Below are volume per atom and Young's modulus of 13 crystals of space group Cm, all computed with PET-OMat-S in UPET.

| crystal | volume per atom (Å³) | Young's modulus (GPa) |
|---|---|---|
| Cd6Te2SeS3 | 29.92 | 39.29 |
| MgZnCd2Se4 | 27.53 | 47.61 |
| In6SbAs2P3 | 24.60 | 49.81 |
| MgZn2CdSe2S2 | 24.12 | 58.02 |
| Zn3HgSe2S2 | 23.49 | 62.87 |
| Si11Sn | 21.46 | 133.51 |
| Ge13C3 | 19.09 | 118.23 |
| VMoSiGe3 | 14.66 | 279.29 |
| Ta4Nb4P3C5 | 13.51 | 213.75 |
| Nb3Co6CuW3 | 13.38 | 267.04 |
| Ti2InCN2 | 11.03 | 246.62 |
| TaNb3VN5 | 10.62 | 528.07 |
| NaLiSi4N6 | 10.40 | 287.72 |

The Young's modulus is mostly lower where the volume per atom is larger. Compare VMoSiGe3 with Ti2InCN2. With 14.66 Å³, VMoSiGe3 has the larger volume per atom (against 11.03 Å³), yet its Young's modulus of 279.29 GPa is higher than the 246.62 GPa of Ti2InCN2. For the 3 crystals that contain cadmium, the mean volume per atom comes to 27.19 Å³. The remaining crystals give 16.22 Å³.